For 8 crystals that contain oxygen, the minimum direct gaps were calculated with HSE06@PBE using GPAW, and the results are given below. These calculations start from structures relaxed with another method, r2SCAN. The mean atomic mass is not a calculated result but follows from the formula.

| crystal | minimum direct gap (eV) | mean atomic mass (u) |
|---|---|---|
| BiSbO3 (R-3) | 3.622 | 75.75 |
| ZrGe3O8 (C2/m) | 3.784 | 36.43 |
| BaZr2SnO6 (Cmcm) | 3.996 | 53.45 |
| LuSbO3 (R-3) | 4.552 | 68.95 |
| Hf3SnO8 (C2/m) | 4.573 | 65.18 |
| RbHO (Cmcm) | 4.975 | 34.16 |
| K3NbO8 (I-42m) | 5.258 | 28.18 |
| HfSi2GeO8 (C2) | 6.480 | 36.27 |

Crystals with a larger minimum direct gap mostly have a lower mean atomic mass, though not without exception. The tendency does not hold for LuSbO3 and ZrGe3O8. With 4.552 eV against 3.784 eV, LuSbO3 leads in minimum direct gap, while its mean atomic mass of 68.95 u is higher than the 36.43 u of ZrGe3O8. The minimum direct gap ranges from 3.622 eV for BiSbO3 to 6.480 eV for HfSi2GeO8.